# Computed mean nearest-neighbour distance, minimum optical phonon frequency, maximum zone-centre phonon frequency without LO shift and formation energy of crystals that contain carbon

Computed values of the mean nearest-neighbour distance, minimum optical phonon frequency, maximum zone-centre phonon frequency without LO shift and formation energy are given for 15 crystals that contain carbon. We used PET-MAD-S 1.6 within UPET 0.3.1.

| crystal | structure | mean nearest-neighbour distance (Å) | min. optical phonon at Γ (cm⁻¹) | max. phonon at Γ, no LO shift (cm⁻¹) | formation energy (eV/atom) |
|---|---|---|---|---|---|
| HfSiC2 | P-4m2 | 1.98 | 247.5 | 749.03 | -0.1477 |
| Si5C | I-4m2 | 2.16 | 149.8 | 622.34 | 0.2271 |
| Si4GeC | Cm | 2.09 | 137.9 | 724.18 | 0.1940 |
| Hf2TiC3 | I4/mmm | 2.23 | 124.5 | 687.24 | -1.0631 |
| Ta3V2C5 | C2/m | 2.12 | 104.5 | 665.17 | -0.6693 |
| Nb4CN2 | I-4m2 | 2.18 | 98.1 | 584.25 | -0.9752 |
| SiSn2C | P-4m2 | 2.34 | 96.2 | 526.13 | 0.6444 |
| Ta2VC3 | Immm | 2.16 | 95.3 | 644.29 | -0.6818 |
| ZrV5CN5 | P3m1 | 2.06 | 93.4 | 758.89 | -1.1292 |
| Ca2Y2Sb2C | P-6m2 | 2.77 | 70.2 | 414.10 | -0.6350 |
| Zr2Si3C5 | R3m | 1.94 | 45.6 | 840.97 | -0.0893 |
| GeSn3C6 | Cm | 1.77 | -51.5 | 1260.57 | 0.8766 |
| Na6CS | Pmmm | 2.58 | -72.3 | 343.66 | 0.0400 |
| Ti2Mo2CN3 | Pmm2 | 2.10 | -92.0 | 677.83 | -1.0291 |
| Sr3Zr3Sn2C2 | P-4m2 | 2.58 | -316.1 | 618.48 | -0.2908 |

In most cases, the crystals with a larger mean nearest-neighbour distance have a lower maximum zone-centre phonon frequency without LO shift. An exception appears for Hf2TiC3 and Si5C. Their mean nearest-neighbour distances are 2.23 Å and 2.16 Å, so the mean nearest-neighbour distance of Hf2TiC3 is larger. Their maximum zone-centre phonon frequencies without LO shift are 687.24 cm⁻¹ and 622.34 cm⁻¹, so the maximum zone-centre phonon frequency without LO shift of Hf2TiC3 is higher. The mean nearest-neighbour distance spans from 1.77 Å for GeSn3C6 to 2.77 Å for Ca2Y2Sb2C. We report imaginary phonon frequencies as negative numbers in the table. Any such entry marks the structure as unstable in its present form.